# Formation energy, density and lattice parameter a of crystals of space group P-31m

The following table holds calculated values. It gives the formation energy, density and lattice parameter a for 9 crystals of space group P-31m. The calculations used WC in SIESTA. Mean atomic mass comes directly from the formula. The calculations do not produce it.

```
crystal,mean atomic mass (u),formation energy (eV/atom),density (g/cm³),a (Å)
Hf6O,155.3,-0.8548,13.60,5.4970
Mo6O,84.5,-0.0945,9.84,4.9867
Mn6O,49.4,-0.2450,8.29,4.5042
PtAs2O6,49.0,-0.8306,7.54,5.0234
Sn6O,104.0,-0.1815,7.10,6.0806
NiAs2O6,33.8,-1.0812,5.71,4.8423
SrSb2O6,47.5,-1.9076,5.31,5.3762
Ti6O,43.3,-0.8855,4.82,5.0632
SrAs2S6,47.8,-0.3443,3.35,6.1543
```

No crystal in the table has a density above that of Hf6O, which is 13.60 g/cm³. None has a density below that of SrAs2S6, which is 3.35 g/cm³. In most cases, the crystal with the higher density also has the higher mean atomic mass.

Compare NiAs2O6 with SrAs2S6. The density is higher for NiAs2O6 (5.71 g/cm³ against 3.35 g/cm³). The mean atomic mass is lower for NiAs2O6 (33.8 u against 47.8 u). This runs against the tendency. For SrAs2S6, the volume per atom is 23.68 Å³. For NiAs2O6, it is 9.85 Å³. This gap in volume makes SrAs2S6 less dense, even with its heavier atoms. Density is simply mean atomic mass over volume per atom. Another counterexample involves Mn6O and Sn6O. Of the two, Mn6O has the higher density: 8.29 g/cm³, while Sn6O has 7.10 g/cm³. Still, Mn6O has a mean atomic mass of 49.4 u, which is lower than the 104.0 u of Sn6O. Why is Sn6O the less dense crystal? Its atoms are heavier than those of Mn6O. But they also occupy more space, with 24.35 Å³ per atom against 9.89 Å³. Density equals mean atomic mass over volume per atom. The larger volume outweighs the larger mass. Consider the 3 crystals that contain arsenic. Their density has a mean of 5.53 g/cm³. The other crystals have a mean density of 8.16 g/cm³.